### Calculation of volume per atom and density for crystals that contain carbon

The volume per atom and density of 6 crystals that contain carbon have been calculated with optB88-vdW, using VASP. The results are collected in the following table. It should be kept in mind that the mean atomic mass is given by the formula alone.

```
crystal     structure  volume per atom (Å³)  mean atomic mass (u)  density (g/cm³)
WMoC           Pca2_1                  12.6                    97            12.79
HfTaMoC3         C2/c                  11.4                    82            11.96
GeC       zinc blende                  12.5                    42             5.63
Ge3C            P-4m2                  17.9                    57             5.32
Se2C           rutile                  30.1                    57             3.13
Si7C            P-43m                  17.6                    26             2.46
```

For Se2C a volume per atom of 30.1 Å³ was obtained, the largest in the set, and for HfTaMoC3 one of 11.4 Å³, the smallest. Crystals with a larger volume per atom tend to have a lower density.

This tendency is not followed by WMoC and HfTaMoC3. Although WMoC has the larger volume per atom (12.6 Å³, compared with 11.4 Å³ for HfTaMoC3), its density of 12.79 g/cm³ is higher than the 11.96 g/cm³ of HfTaMoC3. Although more room is taken up per atom in WMoC, its density is higher than that of HfTaMoC3. The reason is that the atoms of WMoC are heavier on average, at 97 u compared with 82 u, and density is given by the mean atomic mass over the volume per atom.